## Computed Fermi velocity, formation energy and electron–phonon coupling constant for crystals of two elements

I calculated the Fermi velocity, formation energy and electron–phonon coupling constant of 10 crystals of two elements with PBEsol, using the unnamed code, and collect the results in the table below.

```
crystal  structure  mean Fermi velocity (×10⁵ m/s)  formation energy (eV/atom)  electron–phonon coupling λ
PtRu       WC type                            3.70                        0.12                       0.652
Cu2Rh    CdI2 type                            3.63                        0.05                       0.264
RhRu          P3m1                            4.75                        0.01                       0.487
WMo         P4/nmm                            5.29                       -0.01                       0.350
TiW3          Cmmm                            4.74                       -0.04                       0.404
VMo3          Immm                            6.70                       -0.10                       0.258
TiMo3         Immm                            5.16                       -0.15                       0.305
VRe      CsCl type                            5.36                       -0.36                       0.358
CaSi2         R-3m                            4.10                       -0.42                       0.166
ZrSi          Cmcm                            4.92                       -1.03                       0.154
```

The electron–phonon coupling constant and the formation energy broadly go together in this table. A larger electron–phonon coupling constant usually comes with a higher formation energy. The trend breaks down for TiW3 relative to Cu2Rh. Its electron–phonon coupling constant is larger, at 0.404 against 0.264, but its formation energy is lower, at -0.04 eV/atom against 0.05 eV/atom.